# Crystals of space group R-3: lattice parameter c, entropy at 298 K and isotopically pure lattice thermal conductivity at 300 K

For 12 crystals of space group R-3 I computed the lattice parameter c, entropy at 298 K and isotopically pure lattice thermal conductivity at 300 K with PBEsol in VASP, and the results are collected in the table below.

| crystal | c (Å) | entropy at 298 K (J/(K·mol of atoms)) | lattice thermal conductivity at 300 K, single isotopes (W/(m K)) |
|---|---|---|---|
| SrSnB2O6 | 16.8122 | 17 | 7 |
| MgGeO3 | 13.7593 | 14 | 16 |
| CdTiO3 | 14.8491 | 21 | 6 |
| CdGeO3 | 15.0038 | 20 | 8 |
| MgSnB2O6 | 14.8994 | 13 | 15 |
| CaSnB2O6 | 16.0590 | 15 | 11 |
| CdSnO3 | 14.9939 | 22 | 8 |
| CaMgC2O6 | 15.8524 | 16 | 7 |
| MgSiO3 | 13.5764 | 11 | 24 |
| MgTiO3 | 13.8532 | 15 | 11 |
| MgCdC2O6 | 15.4712 | 16 | 6 |
| CaCdC2O6 | 16.4887 | 19 | 4 |

There is a general tendency for the isotopically pure lattice thermal conductivity at 300 K to be lower where the entropy at 298 K is higher, with some exceptions. This does not hold for CdSnO3 and MgCdC2O6: the entropy at 298 K of CdSnO3 is higher (22 J/(K·mol of atoms) compared with 16 J/(K·mol of atoms)), but its isotopically pure lattice thermal conductivity at 300 K is higher, 8 W/(m K) against 6 W/(m K). Whether all of these crystals can actually be made is not something these calculations can answer, and some have so far existed only on paper.